Table of density of states near the Fermi level and substitution energy for aluminium-doped crystals

This table gives density of states near the Fermi level and substitution energy for 7 aluminium-doped crystals, all values calculated with rVV10 in VASP 6.6.1.

\begin{tabular}{lrrrr}
\hline
crystal & crystal structure & defect & DOS within 0.4 eV of the Fermi level (states/eV per atom) & substitution energy (eV) \\
\hline
CuSn3O4 & P4mm & Al-doped, cell of 32 atoms & 0.15 & -3.89 \\
HgSnTeSe & Pm & Al-doped, −1.6\% biaxial strain in the (100) plane, cell of 32 atoms & 0.34 & -0.84 \\
ZrSn3Se8 & P2/m & Al-doped, cell of 36 atoms & 0.39 & -0.62 \\
Ge3Bi2Te6 & Cm & Al-doped, cell of 33 atoms & 0.23 & -0.15 \\
MgSiTe3 & R3m & Al-doped, cell of 35 atoms & 0.54 & -1.13 \\
AuGe2SbTe5 & P3m1 & Al-doped, cell of 36 atoms & 0.50 & -0.44 \\
WMoSn2S8 & Pmm2 & Al-doped, cell of 24 atoms & 0.38 & -1.19 \\
\hline
\end{tabular}

Of the crystals listed, Al-doped Ge3Bi2Te6 has the highest substitution energy (-0.15 eV) and Al-doped CuSn3O4 the lowest substitution energy (-3.89 eV). The table shows no clear relation between substitution energy and density of states near the Fermi level. For the 4 crystals that contain tellurium, the mean substitution energy is -0.64 eV, against -1.90 eV for the others. Defect energies are for neutral defects, with atoms exchanged with the pure elements.